**Computed formation energy and band gap of crystals that contain oxygen**

Here are 16 crystals that contain oxygen with their formation energy and band gap. None of these numbers were measured. They come from PBEsol calculations run in VASP. The mean atomic mass is bookkeeping. It follows from the formula of each crystal.

\begin{tabular}{lrrrr}
\hline
crystal & structure & formation energy (eV/atom) & mean atomic mass (u) & band gap (eV) \\
\hline
NiAuO2 & P-4m2 & -0.3707 & 71.92 & 0.00 \\
NaCu7O4 & P2/m & -0.5245 & 44.32 & 0.72 \\
MoSe2O9 & Cmmm & -0.7721 & 33.16 & 0.00 \\
CsTiSeO & Pmm2 & -1.5593 & 68.94 & 0.00 \\
KNaLi6Pb2O8 & P1 & -1.5906 & 35.90 & 1.54 \\
ZrTiMo2O8 & C222 & -2.5133 & 38.25 & 0.00 \\
Li2TaNbO6 & P4/mmm & -2.5771 & 38.37 & 1.57 \\
NaNbO3 & P4mm & -2.5928 & 32.78 & 1.69 \\
Li4Ti2SiGeO10 & P-4m2 & -2.6153 & 21.34 & 3.46 \\
TiV3O8 & P2/m & -2.6225 & 27.39 & 0.00 \\
Y3BiSe2O4 & Amm2 & -2.6337 & 69.76 & 1.70 \\
Ca2ZrSnO6 & Fm-3m & -2.7393 & 38.61 & 3.70 \\
TaNb3O10 & Cm & -2.7854 & 44.26 & 1.60 \\
Y2ZrPbO6 & R32 & -2.8662 & 57.22 & 1.93 \\
Sr4Ta2AlGaO12 & P4/m & -3.0058 & 50.05 & 2.98 \\
LaYO2F2 & R3m & -3.9279 & 49.63 & 4.49 \\
\hline
\end{tabular}

There is a clear trend. A higher formation energy tends to come with a smaller band gap. A few crystals may break it. Not every crystal fits. KNaLi6Pb2O8 has a higher formation energy than TiV3O8, -1.5906 eV/atom against -2.6225 eV/atom. Yet its band gap is larger, 1.54 eV against 0.00 eV. The same happens with Li4Ti2SiGeO10 and TaNb3O10. Of the two, Li4Ti2SiGeO10 has the higher formation energy (-2.6153 eV/atom against -2.7854 eV/atom). Its band gap, though, is larger: 3.46 eV against 1.60 eV. Compare Ca2ZrSnO6 and TaNb3O10. Their formation energy barely differs: -2.7393 eV/atom against -2.7854 eV/atom. Their band gap does: 3.70 eV against 1.60 eV. The formation energy ranges from -3.9279 eV/atom for LaYO2F2 up to -0.3707 eV/atom for NiAuO2. On average, the formation energy is -3.1426 eV/atom for the 3 crystals that contain yttrium, and -2.0207 eV/atom for the others.